For 11 films that contain fluorine, I calculated the mean nearest-neighbour distance and ionisation energy with PBE as implemented in SIESTA. The results are collected in the following table.

| crystal | crystal structure | film | mean nearest-neighbour distance (Å) | ionisation energy (eV) |
|---|---|---|---|---|
| KF(110) | – | 11 Å, K at the surface | 2.6142 | 5.2 |
| LiAlF4(110) | – | 9 Å, F at the surface | 1.7395 | 9.5 |
| Cs2SiF6(110) | Fm-3m | 6.3 Å | 2.0232 | 7.5 |
| K2NaF3(110) | – | 11 Å, Na at the surface | 2.4850 | 5.9 |
| PbF2(111) | fluorite | 6.9 Å | 2.4796 | 6.5 |
| YF3(10-10) | P-3m1 | 17.0 Å | 2.2419 | 8.7 |
| YOF(0001) | R-3m | 12.5 Å | 2.3261 | 6.1 |
| CdF2(111) | fluorite | 19.0 Å | 2.3779 | 8.0 |
| Li3Al3Cl2F10(110) | – | 9 Å, Cl at the surface | 1.7958 | 8.0 |
| CaF2(111) | fluorite | 15.6 Å | 2.3803 | 7.7 |
| SrF2(110) | fluorite | 10.2 Å | 2.4777 | 6.0 |

In general, the mean nearest-neighbour distance is smaller where the ionisation energy is higher, though not in every case. The tendency does not hold for CdF2(111) and Cs2SiF6(110). The ionisation energy of CdF2(111) is higher (8.0 eV, against 7.5 eV for Cs2SiF6(110)). Its mean nearest-neighbour distance is larger (2.3779 Å, against 2.0232 Å). I obtain the largest mean nearest-neighbour distance for KF(110), with 2.6142 Å, and the smallest for LiAlF4(110), with 1.7395 Å.